The table below lists the distance to the site's neighbours and gap between filled and empty levels of 7 point defects in crystals that contain tungsten. All values were calculated with HSE06 in the unnamed code.

```
crystal  crystal structure                      defect  mean distance to neighbours (Å)  gap between filled and empty levels (eV)
WSi2                P6_222                    5.56% As                           2.6534                                     0.000
SrWO4               I4_1/a                      10% Lu                           2.3983                                     0.069
AlWO4                 C2/m  Br-doped, cell of 36 atoms                           2.3670                                     1.050
MgWO4                 P2/c                    12.5% Cu                           2.0988                                     3.418
ZnWO4                 P2/c  Mo-doped, cell of 24 atoms                           1.9356                                     4.209
BaWO4               I4_1/a                    12.5% Se                           2.3320                                     4.273
CaWO4               I4_1/a                      25% Mg                           2.3615                                     5.537
```

The distance to the site's neighbours is largest for WSi2 with 5.56% As (2.6534 Å) and smallest for Mo-doped ZnWO4 (1.9356 Å). Crystals with a larger gap between filled and empty levels mostly have a smaller distance to the site's neighbours, though this is a tendency and not a strict rule. Compare CaWO4 with 25% Mg with MgWO4 with 12.5% Cu. Although CaWO4 with 25% Mg has the larger gap between filled and empty levels (5.537 eV versus 3.418 eV), its distance to the site's neighbours of 2.3615 Å is larger than the 2.0988 Å of MgWO4 with 12.5% Cu. With gaps between filled and empty levels of 4.209 eV and 4.273 eV, Mo-doped ZnWO4 and BaWO4 with 12.5% Se are hardly different in this respect. Their distances to the site's neighbours, 1.9356 Å and 2.3320 Å, are clearly apart.